Values of gap between filled and empty levels and maximum atomic spin moment in point defects in crystals that contain fluorine

The gap between filled and empty levels and maximum atomic spin moment in this table rest on calculations with PBE in VASP 6.6.1 and cover 11 point defects in crystals that contain fluorine. The crystal structures come from an earlier relaxation with a different method, PBEsol.

```
crystal   crystal structure                                                                defect  gap between filled and empty levels (eV)  max. spin moment of an atom (μB)
LiF               rock salt                                           F vacancy, cell of 31 atoms                                     1.518                             0.033
GaF3                   R-3c                                           F vacancy, cell of 31 atoms                                     0.000                             0.154
AlF3              ReO3 type                                                              11.1% Zn                                     0.000                             0.180
K2Na3F5                R-3m                                      H interstitial, cell of 31 atoms                                     2.651                             0.362
AlTlF4               I4/mcm                                             S-doped, cell of 24 atoms                                     0.000                             0.370
PbF2                   R-3m                         25% Bi, −3% biaxial strain in the (111) plane                                     0.000                             0.397
SrCaF4                 R-3m  In-doped, −1.5% biaxial strain in the (0001) plane, cell of 24 atoms                                     0.147                             0.493
BaClF                P4/nmm                                             S-doped, cell of 24 atoms                                     0.508                             0.496
K2PtF6                P-3m1                                      H interstitial, cell of 28 atoms                                     1.035                             0.657
ZrPbS2F2                  –                            Zr-on-Pb antisite, sheet, cell of 24 atoms                                     0.000                             0.753
CsNiF3             P6_3/mmc                                          Ni vacancy, cell of 29 atoms                                     0.130                             1.919
```

The gap between filled and empty levels and the maximum atomic spin moment show no clear relation in this table.